A table of densities of states near the Fermi level for crystals of four elements

We calculated the densities of states near the Fermi level of 10 crystals of four elements with optB86b-vdW, using VASP, and collected the results in the table. All structures had first been relaxed with a separate method, r2SCAN. Mean atomic masses were taken from the formulas, not from the calculations.

| crystal | structure | mean atomic mass (u) | DOS within 0.2 eV of the Fermi level (states/eV per atom) |
|---|---|---|---|
| HfTiWC | P-6m2 | 105.6 | 1.0 |
| Ti2NbCN2 | I4mm | 38.1 | 0.3 |
| ZrHfTi2Si4 | Pmmm | 59.7 | 0.5 |
| Zr2TiPdSi4 | Pm | 56.1 | 0.4 |
| SrTiZnNi2 | Amm2 | 63.7 | 0.9 |
| ZnCuAgPt | Pmm2 | 108.0 | 0.3 |
| Ni3PdSiGe3 | Pm | 66.1 | 0.3 |
| TaNbWC3 | P3m1 | 82.3 | 0.4 |
| CoPtSiGe | Pmn2_1 | 88.7 | 0.2 |
| Ni3IrSiGe3 | Pm | 76.8 | 0.3 |

HfTiWC has the highest density of states near the Fermi level, 1.0 states/eV per atom, and CoPtSiGe the lowest, 0.2 states/eV per atom. Sorting by mean atomic mass does not sort the crystals by density of states near the Fermi level in any clear way, so the two seem unrelated in this table. Averaged over the 5 crystals that contain titanium, the density of states near the Fermi level is 0.6 states/eV per atom. The remaining crystals average 0.3 states/eV per atom. Whether all of these crystals can be made is beyond what such calculations show, and some are only known on paper.